For this table we took 8 crystals that contain nitrogen and ran PET-OMat-S calculations in UPET to get their density, volume per atom and bulk modulus. We did not compute the mean atomic mass. We just read it off the chemical formula.

\begin{tabular}{lrrrrr}
\hline
crystal & structure & density (g/cm³) & mean atomic mass (u) & volume per atom (Å³) & bulk modulus (GPa) \\
\hline
Al3Ga3Sb2N4 & Cm & 5.267 & 49.14 & 15.49 & 110.8 \\
Nb4C3N & Pm-3m & 7.718 & 52.71 & 11.34 & 288.2 \\
Zr2SiN4 & Imma & 5.272 & 38.08 & 11.99 & 188.2 \\
ZrW3N4 & C2/m & 13.360 & 87.35 & 10.86 & 293.2 \\
YSc3GaN5 & Cm & 5.048 & 36.35 & 11.96 & 170.5 \\
HfTiN2 & Pmmn & 9.815 & 63.59 & 10.76 & 247.7 \\
Hf8Al2C3N3 & P3m1 & 11.380 & 97.50 & 14.23 & 177.8 \\
TaMoN2 & P-3m1 & 12.098 & 76.23 & 10.46 & 341.3 \\
\hline
\end{tabular}

- Looking down the bulk modulus column, TaMoN2 came out on top with 341.3 GPa, while Al3Ga3Sb2N4 was at the other end with 110.8 GPa.
- As a tendency rather than a strict rule, the crystals with the higher bulk moduli had the smaller volumes per atom.
- An exception we marked was Nb4C3N. Its bulk modulus of 288.2 GPa was higher than the 247.7 GPa of HfTiN2, but its volume per atom of 11.34 Å³ came out larger than the 10.76 Å³ of HfTiN2.